### Net spin moment per atom and band gap of crystals of four elements

This table holds calculated net spin moment per atom and band gap for 12 crystals of four elements. The method is MS2, and the program is GPAW. The crystal structures were relaxed beforehand with PBEsol, a different method from the one used here. The mean atomic mass is not a calculated result. It follows from the formula.

```json
[
  {"crystal": "Li2FeSiO4 (I-42m)", "net moment per atom (μB)": 0.000, "band gap (eV)": 1.3, "mean atomic mass (u)": 20.2},
  {"crystal": "Li2MnSiO4 (I-42m)", "net moment per atom (μB)": 0.000, "band gap (eV)": 2.2, "mean atomic mass (u)": 20.1},
  {"crystal": "Li2NiSiO4 (Fmm2)", "net moment per atom (μB)": 0.000, "band gap (eV)": 1.9, "mean atomic mass (u)": 20.6},
  {"crystal": "Li3Al2NiO6 (C2/m)", "net moment per atom (μB)": 0.083, "band gap (eV)": 1.0, "mean atomic mass (u)": 19.1},
  {"crystal": "Sr2NiTeO6 (I4/m)", "net moment per atom (μB)": 0.200, "band gap (eV)": 1.4, "mean atomic mass (u)": 45.8},
  {"crystal": "KNa2CrF6 (Fm-3m)", "net moment per atom (μB)": 0.300, "band gap (eV)": 2.6, "mean atomic mass (u)": 25.1},
  {"crystal": "Sr2CoTeO6 (I4/m)", "net moment per atom (μB)": 0.300, "band gap (eV)": 0.0, "mean atomic mass (u)": 45.8},
  {"crystal": "Rb2KCrF6 (Fm-3m)", "net moment per atom (μB)": 0.300, "band gap (eV)": 3.8, "mean atomic mass (u)": 37.6},
  {"crystal": "Rb2KFeF6 (Fm-3m)", "net moment per atom (μB)": 0.500, "band gap (eV)": 2.5, "mean atomic mass (u)": 38.0},
  {"crystal": "Hf3Fe3GePb2 (P-6)", "net moment per atom (μB)": 0.536, "band gap (eV)": 0.0, "mean atomic mass (u)": 132.2},
  {"crystal": "CrAgTeSe (R3m)", "net moment per atom (μB)": 0.750, "band gap (eV)": 0.5, "mean atomic mass (u)": 91.6},
  {"crystal": "MnCrN2F2 (Cmmm)", "net moment per atom (μB)": 0.833, "band gap (eV)": 0.0, "mean atomic mass (u)": 28.8}
]
```

Averaged over the 4 crystals that contain lithium, the net spin moment per atom is 0.021 μB. Over the remaining ones it is 0.465 μB. Crystals with a higher mean atomic mass mostly have a larger net spin moment per atom too. MnCrN2F2 and Sr2NiTeO6 are one counterexample. The mean atomic mass of Sr2NiTeO6 (45.8 u) is higher than that of MnCrN2F2 (28.8 u), but the net spin moment per atom of Sr2NiTeO6 (0.200 μB) is smaller than that of MnCrN2F2 (0.833 μB).